## Crystals of space group P3m1 that contain selenium, elastic constant C11, longitudinal speed of sound and lattice parameter a

Computed with r2SCAN (unnamed code): elastic constant C11, longitudinal speed of sound and lattice parameter a for 10 crystals of space group P3m1 that contain selenium.

```
crystal     C11 (GPa)  longitudinal speed of sound (km/s)  a (Å)
Zn3TeSeS          102                               4.430   4.05
Cd3TeSeS           70                               3.584   4.38
ZnCdHgSe3          79                               3.498   4.22
Cd4TeSe3           68                               3.476   4.41
Cd2HgSe2S          79                               3.477   4.29
BeCdHgSe3          72                               3.543   4.09
BeCd5Se3S3         79                               4.016   4.13
ZnCd5Se3S3         85                               3.981   4.18
CdHgTeSe           64                               3.021   4.50
Zn3Te2Se           94                               4.012   4.22
```

The elastic constant C11 and the longitudinal speed of sound tend to move together: higher elastic constant C11, higher longitudinal speed of sound. Cd2HgSe2S breaks the pattern relative to Cd3TeSeS, with a higher elastic constant C11 (79 GPa vs 70 GPa) but a lower longitudinal speed of sound (3.477 km/s vs 3.584 km/s).

Averaged over the 4 crystals that contain mercury, the longitudinal speed of sound is 3.385 km/s, against 3.917 km/s for the rest. The longitudinal speed of sound ranges from 3.021 km/s for CdHgTeSe to 4.430 km/s for Zn3TeSeS.